Ionisation energy, electron affinity and band gap of films with (11-20) faces

Here we list 12 films with (11-20) faces together with their ionisation energy, electron affinity and band gap. The values are results of WC calculations that we run in SIESTA 5.4.2. The crystal structures used here are relaxed beforehand with PBE.

| crystal | crystal structure | film | ionisation energy (eV) | electron affinity (eV) | band gap (eV) |
|---|---|---|---|---|---|
| InCuSeS(11-20) | P3m1 | 8.0 Å | 4.989 | 4.7 | 0.3 |
| Al2Ga3P5(11-20) | R3m | 5.8 Å | 5.419 | 5.0 | 0.5 |
| GaAlP2(11-20) | R3m | 9.7 Å | 5.371 | 4.4 | 1.0 |
| GaAlAs2(11-20) | R3m | 8.1 Å | 5.114 | 4.0 | 1.1 |
| AgBiAsI(11-20) | P3m1 | 4.3 Å | 4.895 | 3.7 | 1.2 |
| AlBSbAs(11-20) | R3m | 3.9 Å | 5.106 | 3.9 | 1.2 |
| ZnAlInO4(11-20) | R3m | 8.2 Å | 6.034 | 4.4 | 1.7 |
| Si5Ge(11-20) | P3m1 | 3.9 Å, H-capped | 5.042 | 2.9 | 2.1 |
| CdZnS2(11-20) | R3m | 8.0 Å | 6.117 | 4.0 | 2.1 |
| MgCd2Te2Se(11-20) | P3m1 | 4.5 Å | 5.759 | 3.3 | 2.5 |
| ZnCdTe2(11-20) | P3m1 | 4.5 Å | 5.694 | 3.0 | 2.7 |
| LiNbO3(11-20) | R3c | 5.2 Å | 6.276 | 2.8 | 3.5 |

LiNbO3(11-20) shows the largest band gap in the table, at 3.5 eV, while InCuSeS(11-20) has the smallest, at 0.3 eV. The table shows a tendency for electron affinity to fall where band gap rises. Compare CdZnS2(11-20) with AgBiAsI(11-20): CdZnS2(11-20) has the larger band gap, 2.1 eV against 1.2 eV, while its electron affinity of 4.0 eV is larger than the 3.7 eV of AgBiAsI(11-20). Averaging the band gap gives 0.9 eV over the 3 crystals that contain gallium and 1.9 eV over the others.